The 9 crystals of three elements below are listed with their mean nearest-neighbour distance, bulk modulus, formation energy and shear modulus, computed by PET-OMat-S in UPET.

| crystal | structure | mean nearest-neighbour distance (Å) | bulk modulus (GPa) | formation energy (eV/atom) | shear modulus (GPa) |
|---|---|---|---|---|---|
| BaSrMg4 | P6_3mc | 3.407 | 22.7 | −0.0926 | 8.4 |
| Mn2HgS3 | Imm2 | 2.452 | 54.7 | −0.4097 | 16.3 |
| LiLaNi | P-62m | 2.791 | 44.6 | −0.1644 | 18.2 |
| Cr2CdS4 | spinel | 2.438 | 77.4 | −0.7147 | 24.1 |
| CoIrGe2 | P2_1 | 2.381 | 114.4 | −0.1806 | 36.7 |
| VNi2Si | Pmm2 | 2.432 | 194.6 | −0.3090 | 52.2 |
| HfSi5N8 | I-4 | 1.766 | 220.0 | −1.0468 | 62.5 |
| Nb2Co3Ni | P6_3/mmc | 2.504 | 195.0 | −0.1462 | 76.5 |
| Ta2AlC | R3m | 2.353 | 188.3 | −0.5475 | 111.4 |

No crystal in the table exceeds HfSi5N8 in bulk modulus (220.0 GPa), and none falls below BaSrMg4 (22.7 GPa). The table shows a broad positive relation between bulk modulus and shear modulus: a higher bulk modulus usually accompanies a higher shear modulus. A deviation: HfSi5N8 has bulk modulus 220.0 GPa and shear modulus 62.5 GPa, while Ta2AlC has bulk modulus 188.3 GPa and shear modulus 111.4 GPa. Although the bulk modulus of HfSi5N8 is higher, its shear modulus is lower.